For 8 films with (11-20) faces we computed the ionisation energy, minimum direct gap and electron affinity at the r2SCAN level in VASP 6.6.1. The results are given in the following table. Before these calculations, all structures were relaxed with PBEsol.

| crystal | crystal structure | film | ionisation energy (eV) | minimum direct gap (eV) | electron affinity (eV) |
|---|---|---|---|---|---|
| MgGaInO4(11-20) | R3m | 8.4 Å | 6.2 | 2.320 | 3.9 |
| MgZn3O4(11-20) | P3m1 | 8.1 Å | 6.0 | 2.123 | 3.9 |
| Tl2BrCl(11-20) | R-3m | 9.1 Å | 5.7 | 3.341 | 2.4 |
| AlAs(11-20) | wurtzite | 6.0 Å | 5.7 | 1.625 | 4.4 |
| CdHgTeS(11-20) | P3m1 | 8.7 Å | 5.6 | 1.592 | 4.0 |
| MgBeO2(11-20) | P3m1 | 13.5 Å | 5.4 | 4.076 | 1.4 |
| Ga2SbAs(11-20) | R3m | 8.3 Å | 4.9 | 1.221 | 3.9 |
| Ge4SnTe4S(11-20) | R3m | 6.3 Å | 4.8 | 0.677 | 4.2 |

For the minimum direct gap, the range runs from 0.677 eV for Ge4SnTe4S(11-20) up to 4.076 eV for MgBeO2(11-20). On the whole, the minimum direct gap goes down as the electron affinity goes up: where the electron affinity is larger, the minimum direct gap is mostly smaller. For AlAs(11-20) against Ga2SbAs(11-20) it works the other way: the larger electron affinity belongs to AlAs(11-20) (4.4 eV against 3.9 eV), but the minimum direct gap of AlAs(11-20) is larger (1.625 eV against 1.221 eV). On average, the minimum direct gap is 2.840 eV for the 3 crystals that contain oxygen and 1.691 eV for all others.